For 8 crystals that contain silicon, the table reports the volume per atom, bulk modulus and elastic constant C11. All entries come from PET-MAD-S 1.6 calculations that we run in UPET.

| crystal | volume per atom (Å³) | bulk modulus (GPa) | C11 (GPa) |
|---|---|---|---|
| MgSiO3 (R-3) | 8.761 | 201 | 450 |
| SiSnC3 (R3m) | 11.806 | 187 | 303 |
| Ti2Pt2SiGe (R3m) | 17.155 | 168 | 270 |
| Zr10AlGaSi6 (P-31m) | 18.521 | 120 | 234 |
| Si2SnC (P31m) | 17.213 | 112 | 207 |
| Si4GeSn3 (R3m) | 25.589 | 60 | 101 |
| SiSn (P3m1) | 27.121 | 57 | 105 |
| SiO2 (P4_12_12) | 14.366 | 18 | 56 |

A higher bulk modulus mostly goes with a higher elastic constant C11 in this set. Compared with SiSn, Si4GeSn3 has a higher bulk modulus (60 GPa against 57 GPa), yet a lower elastic constant C11 (101 GPa against 105 GPa), contrary to the trend. With 201 GPa, MgSiO3 reaches the highest bulk modulus of the set. SiO2 marks the other end with 18 GPa.